Below are band gap, effective electron mass and effective hole mass of 6 crystals that contain gallium. All values come from LAK calculations in VASP. Structural relaxation preceded these calculations and was done with PBE.

```
crystal	band gap (eV)	electron mass (mₑ)	hole mass (mₑ)
Al3GaSb2As2 (Fmm2)	1.1	0.175	0.20
Ga7As2P5 (R3m)	1.9	0.222	0.23
Al3Ga2AsP4 (R3m)	1.9	0.388	0.30
Ga4InN5 (R3m)	1.2	0.148	0.53
Al2Ga3N5 (I-4m2)	3.2	0.245	0.61
TiTaGaO6 (P4_2nm)	2.5	1.145	1.85
```

- A larger band gap generally goes with a larger effective hole mass in this set.
- One exception is Ga7As2P5 compared with Ga4InN5: its band gap is larger (1.9 eV against 1.2 eV), but its effective hole mass is smaller (0.23 mₑ against 0.53 mₑ).
- Al2Ga3N5 has the largest band gap in the table, 3.2 eV. The smallest band gap, 1.1 eV, belongs to Al3GaSb2As2.